For 12 crystals of space group R3c I computed the volume per atom, lattice parameter c, formation energy and band gap with LDA in CP2K. The table gives the results.

\begin{tabular}{lrrrr}
\hline
crystal & volume per atom (Å³) & c (Å) & formation energy (eV/atom) & band gap (eV) \\
\hline
ScAlO3 & 9.435 & 12.9671 & -3.629 & 4.731 \\
TiAlO3 & 9.197 & 13.1864 & -3.201 & 0.000 \\
ScGaO3 & 10.359 & 13.6114 & -2.993 & 3.979 \\
ZrZnO3 & 11.303 & 14.1990 & -2.855 & 3.794 \\
ScInO3 & 11.887 & 14.2827 & -2.837 & 2.848 \\
TiMnO3 & 10.159 & 13.5786 & -2.694 & 0.387 \\
TiFeO3 & 9.786 & 13.6426 & -2.524 & 0.000 \\
TiInO3 & 11.046 & 13.0286 & -2.471 & 0.000 \\
AlFeO3 & 9.011 & 13.0619 & -2.366 & 0.223 \\
Zr3CN & 14.264 & 15.6757 & -1.269 & 0.000 \\
AlInS3 & 18.865 & 16.6682 & -0.956 & 1.547 \\
GaInS3 & 19.486 & 16.8825 & -0.684 & 0.262 \\
\hline
\end{tabular}

- The largest lattice parameter c I found is that of GaInS3 (16.8825 Å). The smallest lattice parameter c is that of ScAlO3 (12.9671 Å).
- In general, where the volume per atom is larger, the lattice parameter c tends to be larger too.
- This does not hold for TiInO3 and TiFeO3. With 11.046 Å³ against 9.786 Å³, TiInO3 has the larger volume per atom, yet its lattice parameter c is smaller: 13.0286 Å against 13.6426 Å.